The table lists the shear modulus, bulk modulus, density and elastic constant C11 of 15 crystals that contain platinum, calculated with SevenNet-0 in SevenNet.

```
crystal             shear modulus (GPa)  bulk modulus (GPa)  density (g/cm³)  C11 (GPa)
PtPb2 (P31m)                        7.9                32.0             12.3         61
Zr6Ga2Pt (P-62m)                    8.0               101.2              7.8        122
PdPtTe2 (P-3m1)                     8.4               102.8             10.3        118
Al2NiCuPt (P3m1)                   37.7               139.8              8.3        194
Cu3AgPt (R3m)                      39.2               142.1             11.6        234
Co2Cu4PdPt (P4mm)                  45.3               151.0             11.1        246
ThPt3 (Cu3Au type)                 37.6               175.5             17.8        227
Ti4CrFe2Pt (R3m)                   28.6               193.9              8.3        243
Al2CoPtRu2 (P4mm)                  43.1               197.7             10.5        221
Pd2Pt3 (I4/mmm)                    51.0               203.6             16.9        307
CoCuPtRu (P4mm)                    52.6               220.7             13.5        346
MnPt3 (Cu3Au type)                 42.6               222.4             17.5        265
GaNiPt6 (P4/mmm)                   45.1               226.7             18.0        297
TaPt6Mo (P-6m2)                    45.7               240.0             19.0        295
AlPtMo6 (P-4m2)                    79.1               251.1             10.6        448
```

The shear modulus and the elastic constant C11 tend to rise together: a higher shear modulus usually comes with a higher elastic constant C11. The tendency does not hold for Al2CoPtRu2 and Ti4CrFe2Pt. Although Al2CoPtRu2 has a higher shear modulus (43.1 GPa against 28.6 GPa), its elastic constant C11 is lower than that of Ti4CrFe2Pt (221 GPa against 243 GPa). The elastic constant C11 ranges from 61 GPa for PtPb2 to 448 GPa for AlPtMo6.